### Maximum gap near the Fermi level and change in volume per atom of point defects in crystals that contain nitrogen: calculated values

I calculated the maximum gap near the Fermi level and change in volume per atom of 9 point defects in crystals that contain nitrogen with GFN1-xTB, using tblite 0.8.0, and the values are collected below.

| crystal | crystal structure | defect | max. gap near the Fermi level (eV) | change in volume (%) |
|---|---|---|---|---|
| SiN2 | Pa-3 | Tl-doped, cell of 48 atoms | 6.27 | 2.912 |
| Si3N4 | I-43d | Se-doped, cell of 28 atoms | 2.43 | 5.271 |
| B2AsN | P-4m2 | Te-doped, cell of 32 atoms | 1.39 | 4.179 |
| Si5GeN8 | I-4 | Ga-doped, cell of 28 atoms | 3.49 | 2.064 |
| B4P3N | P-43m | Se-doped, cell of 32 atoms | 1.70 | 1.043 |
| B3PN2 | Cmc2_1 | 5.56% Si | 1.95 | 3.450 |
| BN | wurtzite | O-doped, cell of 36 atoms | 6.14 | 2.766 |
| B6PN5 | R3 | C-doped, cell of 48 atoms | 5.99 | 0.370 |
| B2PN | Cm | O-doped, cell of 32 atoms | 1.33 | -0.647 |

I find no clear link between the change in volume per atom and the maximum gap near the Fermi level in this set. For the 4 crystals that contain phosphorus, the change in volume per atom averages 1.054 %, while the others average 3.438 %. Se-doped Si3N4 has the largest change in volume per atom in the table (5.271 %), and O-doped B2PN has the smallest change in volume per atom (-0.647 %).